### Point defects in crystals that contain sulfur: distance to the site's neighbours and change in volume per atom

Below are distance to the site's neighbours and change in volume per atom of 9 point defects in crystals that contain sulfur. The values come from r2SCAN calculations run in the unnamed plane-wave code.

| crystal | crystal structure | defect | mean distance to neighbours (Å) | change in volume (%) |
|---|---|---|---|---|
| ZnS | R3m | 20% Sb | 2.7948 | 7.7 |
| V5S4 | I4/m | I-doped, cell of 27 atoms | 2.6744 | 3.0 |
| SrSnS3 | Pnma | Bi-doped, cell of 40 atoms | 2.7407 | 0.9 |
| Zn3Cd2Te2S3 | R3m | Sb-doped, cell of 40 atoms | 2.6273 | -0.2 |
| Cd5HgSe5S | R3 | Al-doped, cell of 24 atoms | 2.4029 | -0.5 |
| Cd3SeS2 | P3m1 | 16.7% Ga | 2.4989 | -1.5 |
| Ga2Ag2Te3S | C2 | As-doped, cell of 32 atoms | 2.5157 | -1.6 |
| CdHgS2 | Pna2_1 | Cu-doped, cell of 32 atoms | 2.3078 | -2.6 |
| Ca3GeS | Pnma | 25% N | 2.4647 | -4.8 |

Of all entries, ZnS with 20% Sb shows the largest change in volume per atom (7.7 %) and Ca3GeS with 25% N the smallest (-4.8 %). The table shows a tendency for distance to the site's neighbours to follow change in volume per atom. Crystals with a larger change in volume per atom mostly have a larger distance to the site's neighbours. Compare Al-doped Cd5HgSe5S and As-doped Ga2Ag2Te3S: change in volume per atom is -0.5 % and -1.6 %, distance to the site's neighbours is 2.4029 Å and 2.5157 Å. So Al-doped Cd5HgSe5S has the larger change in volume per atom but the smaller distance to the site's neighbours.